### Numerical experiment: defect formation energy, gap between filled and empty levels and outward shift of the neighbours of point defects in crystals that contain oxygen

For each of 8 point defects in crystals that contain oxygen, the defect formation energy, gap between filled and empty levels and outward shift of the neighbours were calculated with r2SCAN+rVV10 in the unnamed code and entered in the table below.

\begin{tabular}{lrrrrr}
\hline
crystal & crystal structure & defect & defect formation energy (eV) & gap between filled and empty levels (eV) & mean outward shift of neighbours (Å) \\
\hline
WO3 & P4/ncc & O vacancy (next to 1 W), cell of 31 atoms & 0.797 & 0.000 & 0.562 \\
ScNbPb2O6 & Amm2 & Pb vacancy, cell of 29 atoms & 4.739 & 0.920 & 0.238 \\
Na2O & antifluorite & O vacancy, cell of 47 atoms & 5.415 & 1.375 & 0.130 \\
NbVO5 & Cm & Nb-on-V antisite, cell of 28 atoms & -1.333 & 2.070 & 0.100 \\
GaInCu2O4 & Pmma & In vacancy, cell of 31 atoms & 6.262 & 0.000 & 0.095 \\
Sr2GaSbO6 & I4/m & Sb vacancy, cell of 39 atoms & 13.260 & 0.000 & 0.054 \\
ScAlGaInO6 & R3 & Al-on-In antisite, cell of 40 atoms & -3.098 & 4.051 & -0.166 \\
CoAgO2 & P6\_3/mmc & O vacancy, cell of 31 atoms & 3.846 & 1.064 & -0.197 \\
\hline
\end{tabular}

Sorting the table by gap between filled and empty levels shows the defect formation energy decreasing for the most part. The tendency fails for the O vacancy in Na2O relative to the O vacancy in WO3: the gap between filled and empty levels is larger for the O vacancy in Na2O (1.375 eV, as against 0.000 eV), whereas the defect formation energy is higher (5.415 eV, as against 0.797 eV). All defects are taken as neutral, with energies given for exchange of atoms with the pure elements.